Oxygen vacancies compared by maximum shift of a host atom, outward shift of the neighbours and defect formation energy

The table below lists the maximum shift of a host atom, outward shift of the neighbours and defect formation energy of 9 oxygen vacancies, calculated with PBEsol in Quantum ESPRESSO.

```
crystal	crystal structure	defect	max. shift of a host atom (Å)	mean outward shift of neighbours (Å)	defect formation energy (eV)
BaSr2O3	P-3m1	O vacancy (next to 6 Sr), cell of 23 atoms	0.092	0.091	6.297
Ba3HfTi2O9	Cmm2	O vacancy (next to 1 Hf and 1 Ti), cell of 29 atoms	0.123	0.103	6.123
SiO2	I-4m2	O vacancy (site 1 of 3), cell of 29 atoms	0.253	-0.197	5.711
K2TaNbO6	P4/mmm	O vacancy (next to 2 Ta), cell of 29 atoms	0.140	0.135	5.703
AlGa2InO6	Cm	O vacancy (next to 1 Al and 2 Ga), cell of 29 atoms	0.758	-0.049	5.188
HfTi3O8	Cmmm	O vacancy (site 1 of 3), cell of 23 atoms	0.443	0.377	4.812
GaInCu2O4	P-3m1	O vacancy (next to 1 Cu and 3 Ga), cell of 31 atoms	0.437	-0.132	4.319
MgZnO2	P3m1	O vacancy (site 5 of 6), cell of 47 atoms	0.304	-0.191	3.806
WMoO6	P4mm	O vacancy (next to 1 Mo), cell of 31 atoms	0.451	0.451	2.898
```

Whatever the outward shift of the neighbours, the maximum shift of a host atom varies without any evident dependence on it in this set. Of the crystals in the table, the O vacancy in WMoO6 has the largest outward shift of the neighbours, at 0.451 Å, and the O vacancy in SiO2 has the smallest, at -0.197 Å.

The defects are neutral, and their energies refer to atoms exchanged with the pure elements.